# Crystals that contain sulfur compared by band gaps

Calculations with PBE in GPAW 26.7.0 give the band gaps shown here. The set holds 9 crystals that contain sulfur. The calculations do not give the mean atomic mass. It follows directly from the formula.

```
crystal,structure,mean atomic mass (u),band gap (eV)
Sn2Te2SeS,Pm,100.61,0.0
YTaS2,R-3m,83.49,0.0
Sn6SeS5,P-3m1,79.29,0.0
Zn2Cd2Se3S,Fmm2,78.07,0.8
Ta2S5,Pmm2,74.60,0.0
GaAgSeS,Cc,72.16,0.5
Al6Cd4SO12,I-43m,36.33,2.7
Mg6TeS5,P3m1,36.14,1.3
ScBS3,R-3c,30.39,1.4
```

Compare Al6Cd4SO12 with Mg6TeS5. Their mean atomic mass values, 36.33 u and 36.14 u, nearly match. Their band gap values, 2.7 eV and 1.3 eV, clearly do not. As a rule, a higher mean atomic mass goes with a smaller band gap. Some crystals may not follow it. Zn2Cd2Se3S goes against this. Its mean atomic mass is higher than that of Ta2S5, 78.07 u against 74.60 u. Yet its band gap is larger: 0.8 eV against 0.0 eV. Keep in mind that PBE band gaps usually come out smaller than measured band gaps. These results say nothing about whether the crystals can all be made. Some are known only on paper.